### Calculated degree of spin polarisation near the Fermi level, volume per atom, density and maximum atomic spin moment of crystals that contain silicon

The table lists the degree of spin polarisation near the Fermi level, volume per atom, density and maximum atomic spin moment of 7 crystals that contain silicon, calculated with LDA in SIESTA.

```
crystal,structure,degree of spin polarisation (%),volume per atom (Å³),density (g/cm³),max. spin moment of an atom (μB)
MnSi,zinc blende,38.85,17.92,3.85,2.218
VPtSi,half-Heusler,88.71,15.68,9.68,1.026
Mn6SiSnC2,P4/mmm,32.35,10.58,7.86,0.914
MnSi,P2_13,13.86,10.90,6.32,0.720
Ti2Si3Sn2C3,R3m,6.29,14.91,5.05,0.467
CoSi,CsCl type,24.42,10.19,7.09,0.181
CoRu3Si3Ge,Pm,1.45,13.00,8.29,0.171
```

VPtSi has the highest degree of spin polarisation near the Fermi level, at 88.71 %. CoRu3Si3Ge has the lowest, at 1.45 %. Sorting by degree of spin polarisation near the Fermi level roughly sorts by maximum atomic spin moment too: a higher degree of spin polarisation near the Fermi level mostly goes with a larger maximum atomic spin moment. VPtSi goes against this tendency. Its degree of spin polarisation near the Fermi level is higher than that of MnSi (zinc blende) (88.71 % against 38.85 %), yet its maximum atomic spin moment is smaller (1.026 μB against 2.218 μB).